### Calculated bulk moduli for crystals that contain nickel

Calculated bulk moduli for 16 crystals that contain nickel. Method PET-OMat-S, program UPET. Mean atomic mass: taken from the formula, not computed.

| crystal | structure | mean atomic mass (u) | bulk modulus (GPa) |
|---|---|---|---|
| Ni3Ru7 | Amm2 | 88.4 | 262 |
| Co3Ni5Si3Ge | Pm | 52.3 | 195 |
| Al5Co2NiIr2 | P2/m | 69.6 | 188 |
| Ni3PdPt4Si8 | Pm | 80.5 | 166 |
| Al4CoNi2Rh | Fmm2 | 48.4 | 166 |
| NiPdSi2 | P4mm | 55.3 | 160 |
| Ni3Si2Ge | P2_1/m | 50.8 | 157 |
| Ni3Pd3Sn2 | Pm | 91.6 | 154 |
| Co2Ni2RuSi10 | R3m | 41.1 | 152 |
| CoNiPdWSi8 | R3m | 52.7 | 149 |
| NiPtSiGe | Pmn2_1 | 88.6 | 147 |
| MnFeNi5Pd | P4/mmm | 63.8 | 134 |
| CdNi2O4 | I4_1/a | 42.0 | 128 |
| FeNiF4 | Cmmm | 31.8 | 100 |
| NiBiP | Pca2_1 | 99.5 | 88 |
| Cd3Ni3S4 | Pm | 64.2 | 51 |

Checked mean atomic mass against bulk modulus: no clear connection in these data. Similar mean atomic mass, different bulk modulus: Ni3Ru7 (88.4 u, 262 GPa) and NiPtSiGe (88.6 u, 147 GPa).